What follows are the calculated formation energies of 11 crystals that contain aluminium. The method was PBE, and the program was GPAW 26.7.0. No calculation was needed for the mean atomic mass. The chemical formula fixes it.

```
crystal,formation energy (eV/atom),mean atomic mass (u)
Al2CoNi (Pm),-0.61,42.9
ZrAl2Sn (Pmm2),-0.19,66.0
La2Al4Cu3Ag3 (Amm2),-0.35,75.0
Al12AgAu3 (Im-3m),-0.08,63.9
Al2TeC (R3m),0.03,48.4
La2Al4Ag3Au3 (Amm2),-0.53,108.4
Zr2Al3In3 (P-4m2),-0.26,76.0
AlMo3 (Pm-3n),-0.24,78.7
Al12Mo (Im-3),-0.12,32.3
Al3NiCu (P3m1),-0.42,40.6
Al4InSb5 (Imm2),-0.16,83.2
```

Knowing the mean atomic mass of a crystal here says little about its formation energy. Al2TeC has the highest formation energy in the table. The lowest belongs to Al2CoNi.